Computed elastic constant C12 and lattice parameter a across crystals of the CsCl type

The table lists the elastic constant C12 and lattice parameter a of 9 crystals of the CsCl type, calculated with SCAN in VASP 6.6.1. The mean atomic mass column follows directly from each formula and was not calculated.

\begin{tabular}{lrrr}
\hline
crystal & mean atomic mass (u) & C12 (GPa) & a (Å) \\
\hline
CaPd & 73.25 & 62.3 & 3.50 \\
MgAg & 66.09 & 64.8 & 3.27 \\
CdAg & 110.14 & 93.5 & 3.33 \\
ZrRu & 96.15 & 109.2 & 3.26 \\
HfRu & 139.78 & 116.8 & 3.20 \\
TiNb & 70.39 & 124.8 & 3.26 \\
AlPd & 66.70 & 151.9 & 3.03 \\
TiMo & 71.91 & 162.2 & 3.15 \\
CuPd & 84.98 & 165.9 & 2.97 \\
\hline
\end{tabular}

As a tendency, a larger lattice parameter a goes with a lower elastic constant C12. Compare CdAg with MgAg: the lattice parameter a is 3.33 Å against 3.27 Å, so larger for CdAg, while the elastic constant C12 of CdAg is higher, 93.5 GPa against 64.8 GPa. Values of elastic constant C12 range from 62.3 GPa for CaPd to 165.9 GPa for CuPd.